# Table of densities of states near the Fermi level for crystals that contain bismuth

The densities of states near the Fermi level given here for 8 crystals that contain bismuth are results of PBEsol calculations carried out with GPAW. All structures had been relaxed with PBE+D3(BJ) before the values were calculated. The mean atomic mass is not a calculated result but follows from the formula.

```
crystal,mean atomic mass (u),DOS within 0.2 eV of the Fermi level (states/eV per atom)
VBiS4 (P-6m2),64.7,0.716
BiSbS4 (P-6m2),76.5,0.629
TaBiS4 (P-6m2),86.4,0.735
VBiTe4 (P-6m2),128.4,0.623
NbBiI (P3m1),142.9,1.101
TaBiTe4 (P-6m2),150.1,0.856
TaBi2SbI2 (P-6m2),162.4,0.685
PdBi2 (I4/mmm),174.8,0.398
```

No systematic connection between the density of states near the Fermi level and the mean atomic mass can be made out from the values listed.